The table below lists the band gaps of 11 crystals that contain aluminium, calculated with HSE06 in VASP. The crystal structures used in these calculations had previously been relaxed with r2SCAN. The column with the mean atomic mass is derived from the formula and not from any calculation.

| crystal | structure | band gap (eV) | mean atomic mass (u) |
|---|---|---|---|
| Al2In2Sb3As | Pmm2 | 1.0 | 90.5 |
| Al2GaAs2P | I-4m2 | 2.1 | 50.8 |
| AlInAs2 | I-42d | 1.6 | 72.9 |
| Al2InSbP2 | Cm | 1.7 | 58.7 |
| Al5GaAs3P3 | P3m1 | 1.9 | 43.5 |
| BaAlGeF | P4/nmm | 0.0 | 64.0 |
| La2YAlO6 | R-3 | 6.2 | 49.0 |
| MnAlSbS | R3m | 1.3 | 58.9 |
| AlInAs2 | R3m | 1.4 | 72.9 |
| Al2Cu2S3O | Pm | 1.8 | 36.7 |
| Al4Sb3As | Amm2 | 1.2 | 68.5 |

Of all entries, La2YAlO6 shows the largest band gap and BaAlGeF the smallest, with values of 6.2 eV and 0.0 eV. The band gap and the mean atomic mass tend to move in opposite directions: where the band gap is larger, the mean atomic mass is mostly lower. The trend does not hold for AlInAs2 (I-42d) and BaAlGeF. Although the band gap of AlInAs2 (I-42d) is larger, at 1.6 eV compared with 0.0 eV, its mean atomic mass is higher: 72.9 u against 64.0 u.